# Calculated maximum atomic spin moment and mean nearest-neighbour distance for crystals that contain platinum

The table lists 14 crystals that contain platinum. For each, it gives the maximum atomic spin moment and mean nearest-neighbour distance. All values were calculated with PBEsol in VASP.

```
crystal,max. spin moment of an atom (μB),mean nearest-neighbour distance (Å)
TiAgPt2 (P4/mmm),0.487,2.764
Fe3Ni8Pt (C2/m),2.892,2.466
MgTiPt2 (P4/mmm),0.239,2.726
Fe2Pt (R32),2.690,2.614
FePt3 (Cmmm),3.084,2.717
MnFe3Co2Pt2 (Amm2),3.182,2.520
CoPd2Pt (P2/m),2.018,2.688
MnPt2Sn (Heusler),3.771,2.754
Eu3In4Pt4 (I-43m),6.589,2.748
FeCo6Pt (Fm-3m),2.723,2.512
Co6NiPt (P4/mmm),1.700,2.458
Fe2Ni3Pt3 (P4mm),3.026,2.519
Fe3Co4Ni4Pt (Pmm2),2.748,2.464
Co4PdPt2Ir (P2/c),1.864,2.590
```

The mean nearest-neighbour distance and the maximum atomic spin moment show no clear relation in this table.